Table of mean nearest-neighbour distance, minimum direct gap and surface energy for films with (11-20) faces

The table lists the mean nearest-neighbour distance, minimum direct gap and surface energy of 10 films with (11-20) faces, calculated with rev-vdW-DF2 in CP2K.

```json
[
  {"crystal": "ZnCdTe2(11-20)", "crystal structure": "P3m1", "film": "8.8 Å", "mean nearest-neighbour distance (Å)": 2.695, "minimum direct gap (eV)": 1.72, "surface energy (J/m²)": 0.3},
  {"crystal": "AlGaAsN(11-20)", "crystal structure": "P3m1", "film": "3.6 Å", "mean nearest-neighbour distance (Å)": 1.975, "minimum direct gap (eV)": 2.15, "surface energy (J/m²)": 0.3},
  {"crystal": "Pb2SeS(11-20)", "crystal structure": "R-3m", "film": "4.3 Å", "mean nearest-neighbour distance (Å)": 2.781, "minimum direct gap (eV)": 1.75, "surface energy (J/m²)": 0.3},
  {"crystal": "InBSbN(11-20)", "crystal structure": "P3m1", "film": "3.6 Å", "mean nearest-neighbour distance (Å)": 1.796, "minimum direct gap (eV)": 0.47, "surface energy (J/m²)": 0.4},
  {"crystal": "CdHgS2(11-20)", "crystal structure": "P3m1", "film": "8.3 Å", "mean nearest-neighbour distance (Å)": 2.521, "minimum direct gap (eV)": 1.27, "surface energy (J/m²)": 0.4},
  {"crystal": "GeSnTeSe(11-20)", "crystal structure": "R3m", "film": "8.5 Å", "mean nearest-neighbour distance (Å)": 2.742, "minimum direct gap (eV)": 0.88, "surface energy (J/m²)": 0.4},
  {"crystal": "CdZnS2(11-20)", "crystal structure": "P3m1", "film": "5.9 Å", "mean nearest-neighbour distance (Å)": 2.361, "minimum direct gap (eV)": 2.10, "surface energy (J/m²)": 0.5},
  {"crystal": "PdTeSe(11-20)", "crystal structure": "P3m1", "film": "3.9 Å", "mean nearest-neighbour distance (Å)": 2.569, "minimum direct gap (eV)": 0.69, "surface energy (J/m²)": 0.7},
  {"crystal": "LaYO3(11-20)", "crystal structure": "P3m1", "film": "3.8 Å", "mean nearest-neighbour distance (Å)": 2.181, "minimum direct gap (eV)": 2.87, "surface energy (J/m²)": 1.2},
  {"crystal": "Al2CS(11-20)", "crystal structure": "R-3m", "film": "6.4 Å", "mean nearest-neighbour distance (Å)": 2.083, "minimum direct gap (eV)": 0.62, "surface energy (J/m²)": 1.7}
]
```

Among these crystals, the minimum direct gap is largest for LaYO3(11-20), at 2.87 eV, and smallest for InBSbN(11-20), at 0.47 eV. The minimum direct gap does not follow the surface energy in any clear way here.